For 10 crystals of space group Pm-3n, the density and volume per atom given below were obtained from LDA calculations performed with the unnamed plane-wave code. Only the mean atomic mass is taken directly from the formula rather than from the calculations.

```
crystal  density (g/cm³)  mean atomic mass (u)  volume per atom (Å³)
Ir                 22.17                 192.2                  14.4
Ta                 17.01                 180.9                  17.7
Ta3Sb              15.69                 166.2                  17.6
Pb                 11.51                 207.2                  29.9
Nb3Pb              11.03                 121.5                  18.3
Mn                  9.01                  54.9                  10.1
Te                  7.79                 127.6                  27.2
Se                  6.80                  79.0                  19.3
V                   6.61                  50.9                  12.8
Mg                  1.83                  24.3                  22.1
```

Among the crystals considered, Pb has the largest volume per atom (29.9 Å³) and Mn the smallest (10.1 Å³). A comparison of the mean atomic mass with the volume per atom reveals no clear trend for the crystals listed.